This entry gives the calculated density, mean nearest-neighbour distance and maximum zone-centre phonon frequency without LO shift for 8 crystals that contain silicon, obtained with PET-OMAD-S in UPET. The calculations do not produce the mean atomic mass. The formula alone determines it.

```
crystal    structure  density (g/cm³)  mean atomic mass (u)  mean nearest-neighbour distance (Å)  max. phonon at Γ, no LO shift (cm⁻¹)
Pt2SiSn       Pmc2_1            12.84                 134.2                                 2.44                                 401.0
PtSi           P2_13            12.67                 111.6                                 2.45                                 318.6
Ta4V6SiGe      P-3m1            10.84                  94.2                                 2.57                                 423.9
TaVSiGe         Pmmm             9.41                  83.2                                 2.52                                 371.1
Si3Sn2Pb3       P3m1             6.83                 117.9                                 2.70                                 474.2
Ti3Nb3Si4       Amm2             5.85                  53.5                                 2.50                                 465.1
SiGe3          P-3m1             4.65                  61.5                                 2.42                                 387.5
Si3Sn           R-3m             3.39                  50.7                                 2.53                                 504.9
```

The density ranges from 3.39 g/cm³ for Si3Sn to 12.84 g/cm³ for Pt2SiSn. As a rule, the density is higher where the mean atomic mass is higher, with some exceptions. Si3Sn2Pb3 runs against this trend. Its mean atomic mass is higher than that of Ta4V6SiGe (117.9 u against 94.2 u), yet its density is lower (6.83 g/cm³ against 10.84 g/cm³). The lower density of Si3Sn2Pb3 compared with Ta4V6SiGe comes from the volume per atom, 28.65 Å³ against 14.42 Å³. This outweighs the heavier atoms of Si3Sn2Pb3.